Table of electron affinity, minimum direct gap and ionisation energy for films with (110) faces

For 9 films with (110) faces, the electron affinity, minimum direct gap and ionisation energy were calculated with HSE06@PBE in GPAW and are given in the table. Before these calculations, each structure was relaxed with PBEsol.

| crystal | crystal structure | film | electron affinity (eV) | minimum direct gap (eV) | ionisation energy (eV) |
|---|---|---|---|---|---|
| SiGe(110) | zinc blende | 11.8 Å, H-capped | 3.225 | 1.6 | 4.789 |
| RbH(110) | rock salt | 12.6 Å | 0.757 | 3.5 | 3.885 |
| InAlN2(110) | P4/mmm | 6.6 Å | 3.126 | 2.5 | 4.342 |
| SiC(110) | zinc blende | 6.2 Å, H-capped | 2.349 | 3.4 | 5.787 |
| Al2O3(110) | C2/m | 11.3 Å | 2.399 | 4.5 | 6.857 |
| CsI(110) | rock salt | 13.5 Å | 1.392 | 4.4 | 5.795 |
| NaBr(110) | rock salt | 8.4 Å | 2.072 | 4.8 | 6.897 |
| Si(110) | diamond | 3.8 Å, H-capped | 2.648 | 2.9 | 5.517 |
| AlAgSe2(110) | I-42d | 8.4 Å | 3.740 | 2.8 | 6.467 |

On the whole, as minimum direct gap rises, electron affinity falls, with some departures. The tendency fails for Al2O3(110) and RbH(110). Although Al2O3(110) has the larger minimum direct gap (4.5 eV against 3.5 eV), its electron affinity is larger (2.399 eV against 0.757 eV). Averaged over the 3 crystals that contain silicon, the minimum direct gap is 2.6 eV. For the remaining crystals it is 3.8 eV. Of all entries, NaBr(110) has the largest minimum direct gap, at 4.8 eV, and SiGe(110) the smallest, at 1.6 eV.